This report covers 8 crystals of four elements. Their maximum atomic orbital moment, band gap and maximum atomic spin moment were obtained from PBEsol+SOC calculations carried out with VASP 6.6.1. The crystal structures were relaxed beforehand with HSE06, a different method from the one used for these values.

| crystal | structure | max. orbital moment of an atom (μB) | band gap (eV) | max. spin moment of an atom (μB) |
|---|---|---|---|---|
| Al4CoAs4Se | R3m | 0.204 | 0.000 | 2.2 |
| HfVSn2O8 | Immm | 0.037 | 0.000 | 0.9 |
| InCoAgSe3 | Cm | 0.183 | 0.000 | 2.2 |
| CoAg2SiTe4 | I-4 | 0.191 | 0.000 | 2.1 |
| Ba2LaRuO6 | R-3 | 0.032 | 0.148 | 1.9 |
| SrMnSO6 | P312 | 0.019 | 0.828 | 2.6 |
| SrMnTeO6 | P312 | 0.022 | 1.175 | 2.7 |
| SrMnWO6 | P312 | 0.023 | 1.544 | 2.7 |

Most crystals with a larger band gap show a smaller maximum atomic orbital moment, but this holds as a tendency rather than a rule. The tendency does not hold for SrMnWO6 and SrMnSO6. The band gap of SrMnWO6 is larger, 1.544 eV compared with 0.828 eV, but its maximum atomic orbital moment, 0.023 μB, is larger than that of SrMnSO6, 0.019 μB. For the 3 crystals that contain strontium, the band gap averages 1.182 eV, compared with 0.030 eV for all the others.